Films that contain silicon: minimum direct gap, surface energy, ionisation energy and electron affinity

The table below lists the minimum direct gap, surface energy, ionisation energy and electron affinity of 15 films that contain silicon, all calculated with r2SCAN in GPAW.

```
crystal         crystal structure    film  minimum direct gap (eV)  surface energy (J/m²)  ionisation energy (eV)  electron affinity (eV)
SiGeO4(001)               P-42_1m  16.7 Å                     1.64                    2.8                    6.64                     5.0
SiO2(001)                P4_12_12   7.1 Å                     4.35                    2.2                    8.36                     4.0
CuSi2N3(110)               Cmc2_1   4.7 Å                     3.13                    1.7                    5.48                     2.4
Al2Si2O7(001)                C2/c  13.2 Å                     5.51                    1.6                    6.90                     1.4
HfSiC2(11-20)                 R3m   8.2 Å                     1.09                    1.6                    3.84                     2.9
SiC(100)                     Pmma   9.0 Å                     0.36                    1.6                    4.42                     4.1
ZrSiC2(11-20)                 R3m   6.6 Å                     1.08                    1.5                    3.61                     2.7
HfSiO4(010)                  Cmmm   6.6 Å                     2.75                    1.1                    7.60                     4.8
TiSiO4(100)                  C2/m  13.3 Å                     2.04                    1.1                    6.01                     4.2
BeSiAs2(110)                I-42d   7.5 Å                     1.26                    1.0                    5.48                     4.7
Mg2Si(111)           antifluorite   3.7 Å                     1.40                    0.7                    3.63                     2.5
NaAlSi(100)                P4/nmm  12.3 Å                     0.24                    0.7                    3.43                     3.3
Ca2Si(111)           antifluorite   4.1 Å                     1.25                    0.5                    2.80                     1.9
CdSiTeC(11-20)                R3m   5.8 Å                     0.99                    0.5                    5.34                     4.4
Rb2SiF6(110)                Fm-3m  11.9 Å                     7.68                    0.2                    8.49                     0.8
```

The ionisation energy ranges from 2.80 eV for Ca2Si(111) up to 8.49 eV for Rb2SiF6(110). There is a general tendency for the ionisation energy to be higher when the minimum direct gap is larger, but it is a tendency, not a strict rule.

Compare Ca2Si(111) with SiC(100). Although Ca2Si(111) has the larger minimum direct gap, 1.25 eV against 0.36 eV, its ionisation energy of 2.80 eV is lower than that of SiC(100), 4.42 eV. Averaged over the 5 crystals that contain oxygen, the ionisation energy comes to 7.10 eV, compared with 4.65 eV for the remaining ones.